Calculated elastic constant C12, maximum zone-centre phonon frequency without LO shift and elastic constant C13 of crystals that contain copper

In this exercise we examine 15 crystals that contain copper. The table reports their elastic constant C12, maximum zone-centre phonon frequency without LO shift and elastic constant C13, each calculated with SevenNet-l3i5 as implemented in SevenNet.

| crystal | structure | C12 (GPa) | max. phonon at Γ, no LO shift (cm⁻¹) | C13 (GPa) |
|---|---|---|---|---|
| CoCuPt2 | I-4m2 | 233.63 | 191.5 | 184 |
| Nb2CuPt | P4/mmm | 183.40 | 238.2 | 148 |
| AlCuAu2 | I-4m2 | 157.04 | 172.7 | 109 |
| Al3NiCuPt | P4mm | 150.96 | 362.4 | 141 |
| NbMnCo3Cu3 | P-4m2 | 148.42 | 242.0 | 93 |
| Cu2SeO | R-3m | 142.02 | 250.5 | 106 |
| Al5Cu3Ru2 | P4/mmm | 136.55 | 410.0 | 113 |
| CuPtIrRu | P4mm | 129.96 | 212.6 | 153 |
| MgZn3Cu2O6 | R3 | 114.28 | 491.1 | 93 |
| Cu6AuSn | P4/mmm | 113.43 | 207.6 | 118 |
| ZnCuO2 | P-4m2 | 100.51 | 439.4 | 122 |
| GaCuO2 | R3m | 85.29 | 564.4 | 86 |
| Mg2Cu3Au | R-3m | 74.97 | 285.6 | 76 |
| Sr2Cd5Cu5 | P-6m2 | 37.71 | 208.1 | 49 |
| K5CuSe3 | P-62m | 26.23 | 179.2 | 2 |

Among these crystals, CoCuPt2 has the highest elastic constant C13 and K5CuSe3 the lowest. In most cases, the crystals whose elastic constant C12 is higher are also those whose elastic constant C13 is higher. One exception is NbMnCo3Cu3. Its elastic constant C12 of 148.42 GPa exceeds the 100.51 GPa of ZnCuO2, while its elastic constant C13, at 93 GPa, is lower than that of ZnCuO2, at 122 GPa. The mean elastic constant C13 is 156 GPa among the 4 crystals that contain platinum and 88 GPa among the rest.

Calculations such as these cannot tell us whether every crystal listed can actually be made, and some are known only on paper.